This table covers 12 crystals that contain carbon. It gives their densities of states near the Fermi level, calculated with rev-vdW-DF2. The program was CP2K 2026.2. The crystal structures were relaxed beforehand with a different method, PBEsol. The mean atomic mass is taken directly from the formula.

```
crystal    structure  DOS within 0.2 eV of the Fermi level (states/eV per atom)  mean atomic mass (u)
ZrSi2SnC2       P3m1                                                       0.54                  48.4
Ti4CN          I-4m2                                                       0.53                  36.2
TaSiSnC         Pmm2                                                       0.52                  84.9
LuNi2B2C      I4/mmm                                                       0.49                  54.3
Nb2GaC      P6_3/mmc                                                       0.43                  66.9
Nb2AsC      P6_3/mmc                                                       0.36                  68.2
Ta3WC4          R-3m                                                       0.34                  96.8
TiTa2NbC4        R3m                                                       0.31                  68.8
Si2SnPbC2       P3m1                                                       0.30                  67.7
NbSiC2         P-3m1                                                       0.20                  36.3
GaCN2       P6_3/mmc                                                       0.16                  27.4
Si2GeSnC2       P3m1                                                       0.12                  45.3
```

Of all entries, ZrSi2SnC2 has the highest density of states near the Fermi level: 0.54 states/eV per atom. At the other end is Si2GeSnC2, with 0.12 states/eV per atom. In this table the density of states near the Fermi level and the mean atomic mass show no clear relation. A close density of states near the Fermi level does not imply a close mean atomic mass. For Ti4CN the values are 0.53 states/eV per atom and 36.2 u. For TaSiSnC they are 0.52 states/eV per atom and 84.9 u.